## Maximum zone-centre phonon frequency without LO shift and mean nearest-neighbour distance of crystals of space group Pmn2_1 that contain sulfur

The table lists the maximum zone-centre phonon frequency without LO shift and mean nearest-neighbour distance of 12 crystals of space group Pmn2_1 that contain sulfur, calculated with PET-MAD-S 1.6 in UPET 0.3.1.

```
crystal    max. phonon at Γ, no LO shift (cm⁻¹)  mean nearest-neighbour distance (Å)
CuInS2                                   354.96                                 2.35
Zn2SeS                                   312.20                                 2.36
AlCd2AgS4                                439.48                                 2.37
Al2SeS                                   462.17                                 2.37
IrAsS                                    361.63                                 2.38
ZnAg2SnS4                                336.90                                 2.40
Mg2SeS                                   348.08                                 2.48
IrSbS                                    335.83                                 2.48
IrBiS                                    329.45                                 2.50
InCd2AgS4                                315.58                                 2.50
Cd2SeS                                   273.83                                 2.57
In2TeS                                   303.72                                 2.63
```

The maximum zone-centre phonon frequency without LO shift ranges from 273.83 cm⁻¹ for Cd2SeS to 462.17 cm⁻¹ for Al2SeS. The data show a tendency for the maximum zone-centre phonon frequency without LO shift to be lower in crystals whose mean nearest-neighbour distance is larger. Mg2SeS and Zn2SeS run counter to this trend. The mean nearest-neighbour distance is 2.48 Å for Mg2SeS and 2.36 Å for Zn2SeS, whereas the maximum zone-centre phonon frequency without LO shift is 348.08 cm⁻¹ and 312.20 cm⁻¹, so that the maximum zone-centre phonon frequency without LO shift of Mg2SeS is higher despite its larger mean nearest-neighbour distance.